Computed distance to the site's neighbours, change in volume per atom and substitution energy for a set of molybdenum-doped crystals that contain nitrogen

Using UPET at the PET-MAD-S 1.6 level, we have calculated the distance to the site's neighbours, change in volume per atom and substitution energy of 10 molybdenum-doped crystals that contain nitrogen. The results are collected in the table below.

```
crystal    crystal structure                      defect  mean distance to neighbours (Å)  change in volume (%)  substitution energy (eV)
HfTi2N3               I4/mmm  Mo-doped, cell of 30 atoms                             2.18                  -1.4                     2.990
ZrTi2N3               I4/mmm  Mo-doped, cell of 30 atoms                             2.18                  -1.7                     2.965
Hf3NbN4                Pm-3m  Mo-doped, cell of 32 atoms                             2.25                  -0.9                     2.898
Hf2Ta2CN3              P-6m2  Mo-doped, cell of 32 atoms                             2.29                  -0.8                     2.416
NbN                NiAs type  Mo-doped, cell of 36 atoms                             2.19                  -0.4                     2.127
Ta2Nb3N5               P-6m2  Mo-doped, cell of 40 atoms                             2.21                  -0.4                     1.776
Ti2NbN3               I4/mmm  Mo-doped, cell of 30 atoms                             2.17                  -0.6                     1.765
TaNb4N5                P-6m2  Mo-doped, cell of 40 atoms                             2.21                  -0.4                     1.760
Ta3CN2                   R32  Mo-doped, cell of 24 atoms                             2.22                  -0.6                     1.060
WN                   WC type  Mo-doped, cell of 36 atoms                             2.21                  -0.1                    -0.581
```

On the whole, the data show an inverse tendency, with a smaller change in volume per atom mostly found alongside a higher substitution energy. One exception is Mo-doped NbN relative to Mo-doped Ta3CN2. The substitution energy is 2.127 eV for Mo-doped NbN and 1.060 eV for Mo-doped Ta3CN2, but the change in volume per atom of Mo-doped NbN, -0.4 %, is larger than the -0.6 % of Mo-doped Ta3CN2. The highest substitution energy in the table belongs to Mo-doped HfTi2N3 (2.990 eV), and the lowest to Mo-doped WN (-0.581 eV). The 3 crystals that contain hafnium have a mean substitution energy of 2.768 eV, compared with 1.553 eV for the remainder. All defects are treated as neutral, and their energies refer to atoms exchanged with the pure elements.